For this table we calculated the work function and density of states near the Fermi level of 16 films with (100) faces, using PBEsol as implemented in GPAW 26.7.0. Before these calculations, the crystal structures had been relaxed with LDA.

```
crystal            crystal structure                     film  work function (eV)  DOS within 0.2 eV of the Fermi level (states/eV per atom)
Ti3Ir3S2O10(100)                   –   10 Å, S at the surface                 6.2                                                      0.593
TiIrO4(100)                        –   10 Å, O at the surface                 5.9                                                      0.579
Ti3Ir3Se2O10(100)                  –  10 Å, Se at the surface                 5.8                                                      0.597
FeCoNi(100)                        –  12 Å, Co at the surface                 5.2                                                      1.273
Pt2SiGe(100)                       –   7 Å, Ge at the surface                 4.9                                                      0.389
Si2GeC(100)                   Pmn2_1                    5.0 Å                 4.8                                                      0.448
Pt4Si2GeSn(100)                    –   7 Å, Sn at the surface                 4.8                                                      0.366
InPd2As(100)                  Pmn2_1                    7.1 Å                 4.7                                                      0.442
Pt4Si2GePb(100)                    –   7 Å, Pb at the surface                 4.5                                                      0.384
Ta5W7Mo2(100)                      –  11 Å, Mo at the surface                 4.1                                                      1.224
TaW(100)                           –  11 Å, Ta at the surface                 4.1                                                      1.064
Sn(100)                     I4_1/amd                   17.3 Å                 4.1                                                      0.482
Nb2W3Mo2(100)                   C2/m                    9.9 Å                 3.9                                                      0.753
CoAuPb4(100)                    I422                   10.3 Å                 3.8                                                      0.746
MgSn(100)                       Pmmn                   10.6 Å                 3.8                                                      0.431
Al2GaAsN2(100)                 I-4m2                   10.1 Å                 3.7                                                      0.116
```

If you compare work function with density of states near the Fermi level row by row, no consistent trend shows up.